Point defects in crystals that contain silicon compared by distance to the site's neighbours and change in volume per atom

The table lists 10 point defects in crystals that contain silicon with their distance to the site's neighbours and change in volume per atom. We calculate all values with PET-OMAD-S in UPET 0.3.1.

```
crystal     crystal structure                                                               defect  mean distance to neighbours (Å)  change in volume (%)
NbWSi4                   C2/m                        25% Hf, −3% biaxial strain in the (001) plane                           2.6677                 0.954
MoSiC2                  P-4m2                                                                25% B                           2.0567                 4.062
SiGe7                      R3                                           In-doped, cell of 32 atoms                           2.6975                 1.378
MoSi                    P2_13                                                               25% Ga                           2.8004                 1.875
WSi2                   I4/mmm  Mo-doped, −3.6% biaxial strain in the (001) plane, cell of 27 atoms                           2.5714                -0.006
NbSi5C6                  P3m1                                                              16.7% B                           2.1321                 1.609
Si3Ge4Sn2C               Imm2                                                               25% Bi                           2.6856                 8.189
Si4PbC5                  P3m1                                                                20% B                           2.0257                 4.172
Ta3WSi2                    C2                                                               25% As                           2.6206                 1.036
Si3Ge5                  P-43m                                                             8.33% Ga                           2.4176                 0.375
```

The distance to the site's neighbours ranges from 2.0257 Å for Si4PbC5 with 20% B to 2.8004 Å for MoSi with 25% Ga. In this table the change in volume per atom and the distance to the site's neighbours show no clear relation.